Calculated volume per atom and Poisson's ratio of crystals of three elements

Here we consider 9 crystals of three elements and report their volume per atom and Poisson's ratio, which were calculated at the PBEsol level with the unnamed plane-wave code.

```
crystal,volume per atom (Å³),Poisson's ratio
Ga2SiS (I-42d),21.32,0.2661
HgCdSe2 (Cm),28.49,0.3709
TaNbP2 (Imm2),15.51,0.2616
B6AsN5 (P31m),7.00,0.1466
Ni3CuSn2 (P6/mmm),15.67,0.3277
BaSrO2 (P-3m1),18.17,0.3014
Ti2InB (P6_3/mmc),15.80,0.2372
HfTi3C4 (P4/mmm),10.54,0.2074
Ti3MoSi2 (Fmm2),14.78,0.2276
```

On the whole, the Poisson's ratio is higher where the volume per atom is larger, although the trend is not strict. An example of an exception is provided by Ga2SiS and Ni3CuSn2. The volume per atom is larger for Ga2SiS (21.32 Å³) than for Ni3CuSn2 (15.67 Å³), but the Poisson's ratio is lower for Ga2SiS, at 0.2661 against 0.3277.